# Overview of the calculated minimum direct gaps of crystals of space group Pmm2

For 15 crystals of space group Pmm2, the minimum direct gaps were calculated with PBE0@PBE using GPAW, and the results are given in the table. The calculations were carried out on structures that had already been relaxed with PBE. The mean atomic mass listed in the table is obtained from the formula alone, not from the calculations.

| crystal | minimum direct gap (eV) | mean atomic mass (u) |
|---|---|---|
| Cd4PTe2Br | 1.577 | 101.96 |
| CdHgS2 | 1.734 | 94.28 |
| Zn3CdTeSe3 | 2.322 | 84.13 |
| SrHf2PbO6 | 5.489 | 74.78 |
| AuSn2BiO6 | 2.184 | 73.94 |
| MgCdSeS | 3.141 | 61.94 |
| Ta3NbO10 | 4.945 | 56.84 |
| AuSn2PO6 | 2.307 | 56.14 |
| MgCd2SnO4 | 3.241 | 53.98 |
| KZr2BiO6 | 5.541 | 52.65 |
| CaZr2PbO6 | 5.380 | 52.57 |
| Al4SbAs2P | 2.145 | 51.31 |
| SiGe | 1.807 | 50.36 |
| Zr3HfO8 | 6.955 | 48.35 |
| B4SbAs2P | 2.095 | 43.23 |

Values of the minimum direct gap range from 1.577 eV for Cd4PTe2Br to 6.955 eV for Zr3HfO8. When the crystals are compared by mean atomic mass, no consistent pattern in the minimum direct gap emerges.

Despite almost equal mean atomic masses, 56.84 u for Ta3NbO10 and 56.14 u for AuSn2PO6, the two differ markedly in minimum direct gap: 4.945 eV against 2.307 eV. The 3 crystals that contain zirconium have a mean minimum direct gap of 5.959 eV, compared with 2.749 eV for the remaining crystals.